**Crystals of space group Cmmm that contain ruthenium: mean nearest-neighbour distance and density of states near the Fermi level**

The values of mean nearest-neighbour distance and density of states near the Fermi level in the table come from LDA calculations in SIESTA on 6 crystals of space group Cmmm that contain ruthenium. The formula alone fixes the mean atomic mass, so the calculations do not affect it.

| crystal | mean nearest-neighbour distance (Å) | DOS within 0.2 eV of the Fermi level (states/eV per atom) | mean atomic mass (u) |
|---|---|---|---|
| Al4Co2PtRu | 2.4887 | 0.4 | 65.2 |
| Al4NiIr2Ru | 2.5184 | 0.3 | 81.5 |
| TiTa3Ru4 | 2.6428 | 0.9 | 124.4 |
| TiRu4Mo3 | 2.5601 | 0.6 | 92.5 |
| TiNb3Ru4 | 2.6378 | 1.0 | 91.4 |
| IrRuO4 | 1.9285 | 0.4 | 59.5 |

Where the mean atomic mass is higher, the mean nearest-neighbour distance is usually larger too. An exception is TiRu4Mo3, whose mean atomic mass of 92.5 u is higher than that of TiNb3Ru4 (91.4 u), while its mean nearest-neighbour distance, 2.5601 Å, is smaller than that of TiNb3Ru4, 2.6378 Å. The table places TiTa3Ru4 at the top in mean nearest-neighbour distance, with 2.6428 Å, and IrRuO4 at the bottom, with 1.9285 Å.